The table lists the band gaps of 7 crystals of space group P-43m that contain phosphorus, calculated with revTPSS in VASP 6.6.1. These calculations started from structures that had already been relaxed with PBE. The mean atomic mass required no calculation. It was determined from the formula of each crystal.

```
crystal  mean atomic mass (u)  band gap (eV)
Ga4Sb3P                    84            0.0
Al3InP4                    40            1.8
In4AsP3                    78            0.3
Al4Sb3P                    63            0.9
In4Sb3P                   107            0.0
B4Sb3P                     55            0.7
In4As3P                    89            0.0
```

As a tendency, the band gap was smaller for crystals with a higher mean atomic mass. Al4Sb3P and B4Sb3P did not follow this tendency. Al4Sb3P had the higher mean atomic mass of the two (63 u against 55 u), but its band gap of 0.9 eV was larger than the 0.7 eV of B4Sb3P. For B4Sb3P 0.7 eV, Al4Sb3P 0.9 eV, Ga4Sb3P 0.0 eV, In4Sb3P 0.0 eV, in which one element moved down its group, the band gap did not follow a single direction.